### The lattice parameter c, volume per atom and lattice parameter b of crystals of space group Cmmm that contain carbon as calculated

Here we gather the calculated lattice parameter c, volume per atom and lattice parameter b of 14 crystals of space group Cmmm that contain carbon. Every value was obtained with HSE06 using the unnamed plane-wave code.

| crystal | c (Å) | volume per atom (Å³) | b (Å) |
|---|---|---|---|
| ZrHf3C4 | 3.2906 | 12.60 | 9.309 |
| Zr4C3O | 3.2893 | 12.65 | 9.302 |
| Zr3NbC4 | 3.2689 | 12.36 | 9.235 |
| Zr3TaC4 | 3.2665 | 12.34 | 9.231 |
| Hf4C3O | 3.2591 | 12.30 | 9.216 |
| Zr4CN3 | 3.2489 | 12.13 | 9.178 |
| Hf4CN3 | 3.2186 | 11.80 | 9.096 |
| Zr3VC4 | 3.2261 | 11.80 | 9.075 |
| ZrNb3C4 | 3.1850 | 11.44 | 9.005 |
| ZrTa3C4 | 3.1813 | 11.40 | 8.992 |
| ZrTi3C4 | 3.1233 | 10.74 | 8.819 |
| Ti4C3O | 3.0216 | 9.86 | 8.570 |
| Ti4CN3 | 2.9871 | 9.46 | 8.460 |
| V4C3O | 2.9413 | 8.83 | 8.279 |

- Of all the crystals in the table, Zr4C3O has the largest volume per atom, at 12.65 Å³, whereas V4C3O has the smallest volume per atom, at 8.83 Å³.
- If we order the crystals by lattice parameter b, we see that those with a larger lattice parameter b mostly also have a larger volume per atom, though not in every case.
- ZrHf3C4 and Zr4C3O run against this tendency. ZrHf3C4 has the larger lattice parameter b (9.309 Å against 9.302 Å), while its volume per atom of 12.60 Å³ is smaller than the 12.65 Å³ of Zr4C3O.
- The sequence Zr3VC4 11.80 Å³, Zr3NbC4 12.36 Å³, Zr3TaC4 12.34 Å³ replaces a single element by the next one down its group, but the volume per atom does not change in one direction all the way.